Crystals that contain gallium, shortest interatomic distance and width of the top valence band

Here are 11 crystals that contain gallium. Their shortest interatomic distance and width of the top valence band were calculated with PBE in the unnamed code.

```
crystal             shortest distance (Å)  top valence band width (eV)
GaP (zinc blende)                   2.384                          3.3
GaN (P4_2/mnm)                      1.938                          1.9
GaN (zinc blende)                   1.970                          3.5
CdGa2Se4 (I-4)                      2.455                          0.7
Ga2O3 (corundum)                    1.952                          0.4
InGaZnO4 (R3m)                      1.938                          0.5
Ga2O3 (C2/m)                        1.858                          0.6
GaN (wurtzite)                      1.967                          2.7
Ga2O3 (Cc)                          1.803                          0.3
GaN (Pm-3n)                         1.970                          1.5
GaAs (zinc blende)                  2.488                          3.1
```

The shortest interatomic distance ranges from 1.803 Å for Ga2O3 (Cc) to 2.488 Å for GaAs. Crystals with a larger width of the top valence band mostly have a larger shortest interatomic distance too. One exception is GaN (wurtzite). Its width of the top valence band is larger than that of CdGa2Se4 (2.7 eV vs 0.7 eV), but its shortest interatomic distance is smaller (1.967 Å vs 2.455 Å). For the 4 entries that contain oxygen, the shortest interatomic distance averages 1.888 Å. The remaining ones average 2.167 Å.